Listed here are distance to the site's neighbours, substitution energy and change in volume per atom for 8 iodine-doped crystals. They were obtained from calculations with VASP 6.6.1 at the r2SCAN+rVV10 level.

```
crystal,crystal structure,defect,mean distance to neighbours (Å),substitution energy (eV),change in volume (%)
Mo4Te7Se,P3m1,"I-doped, cell of 36 atoms",2.7857,0.83,0.02
WTe2,P6_3/mmc,"I-doped, cell of 24 atoms",2.7856,1.05,0.10
WMoTe4,P-6m2,"I-doped, cell of 24 atoms",2.7882,0.82,0.21
Sc4GeTe7,P-3m1,"I-doped, cell of 36 atoms",3.1786,0.77,0.40
Ge8Se7S,Pm,"I-doped, cell of 32 atoms",2.9976,1.07,0.63
NbW3Se8,P-6m2,"I-doped, cell of 36 atoms",2.8083,1.71,0.80
SnSb2Te4,R-3m,"I-doped, cell of 28 atoms",3.2172,0.17,1.22
Ge2Sb4Te7Se,Pm,"I-doped, cell of 28 atoms",3.1788,0.15,1.23
```

I-doped SnSb2Te4 has the largest distance to the site's neighbours in this set (3.2172 Å). The smallest value is that of I-doped WTe2 (2.7856 Å). In general, the change in volume per atom is larger where the distance to the site's neighbours is larger. The relation is a tendency, not a rule. A counterexample is I-doped Sc4GeTe7 against I-doped NbW3Se8: its distance to the site's neighbours is larger (3.1786 Å against 2.8083 Å), but its change in volume per atom of 0.40 % is smaller than the 0.80 % of I-doped NbW3Se8. A mean distance to the site's neighbours of 2.7940 Å is found for the 3 crystals that contain tungsten, and one of 3.0716 Å for the rest. With almost equal distances to the site's neighbours, 3.1786 Å for I-doped Sc4GeTe7 and 3.1788 Å for I-doped Ge2Sb4Te7Se, the two crystals differ clearly in change in volume per atom, at 0.40 % and 1.23 %. The defects are neutral. Their energies refer to atoms exchanged with the pure elements.